# Ionisation energy, electron affinity and minimum direct gap of films that contain tellurium

Below, 16 films that contain tellurium are listed together with their ionisation energy, electron affinity and minimum direct gap. All values were obtained from calculations with LDA in SIESTA. Relaxation of the crystal structures had been carried out with PBEsol before these calculations.

```
crystal         crystal structure   film  ionisation energy (eV)  electron affinity (eV)  minimum direct gap (eV)
Zn3Hg2Te5(100)              I-4m2  4.4 Å                   5.176                    3.29                      1.9
Al2TeC(11-20)                 R3m  7.2 Å                   4.703                    3.95                      0.8
YInTeSe(11-20)                R3m  8.4 Å                   4.279                    3.42                      1.2
YCuTe2(11-20)                P3m1  4.3 Å                   5.096                    3.60                      1.5
YAgTe2(100)               P-42_1m  3.5 Å                   5.000                    4.29                      0.8
Ge3TeSeS(010)                  Cm  4.0 Å                   4.992                    4.15                      1.0
AlInTeC(11-20)                R3m  7.7 Å                   4.928                    3.94                      1.1
PdPtTe2(11-20)                R3m  4.0 Å                   5.448                    5.17                      0.4
Hg4TeSeS2(010)                 Cm  4.3 Å                   5.465                    3.84                      1.6
CdHgTeS(11-20)                R3m  4.4 Å                   5.673                    3.85                      1.8
Sb4Te5Se(010)                  Cm  4.2 Å                   4.897                    3.70                      1.2
Mg4TeSe3(010)                  Cm  6.5 Å                   6.083                    3.41                      2.7
BeTe(110)             zinc blende  9.9 Å                   5.523                    3.93                      2.5
ZnTe(10-10)                P6_3mc  3.7 Å                   5.679                    3.55                      2.1
Mg5TeS4(100)                I-4m2  8.3 Å                   5.246                    3.36                      1.9
Cd2TeSe(11-20)               P3m1  6.7 Å                   5.726                    3.90                      1.8
```

A larger electron affinity is in general accompanied by a smaller minimum direct gap. One departure is seen for BeTe(110), whose electron affinity of 3.93 eV is larger than the 3.42 eV of YInTeSe(11-20), while its minimum direct gap of 2.5 eV is larger than the 1.2 eV of YInTeSe(11-20). Values of electron affinity extend from 3.29 eV, calculated for Zn3Hg2Te5(100), up to 5.17 eV, calculated for PdPtTe2(11-20).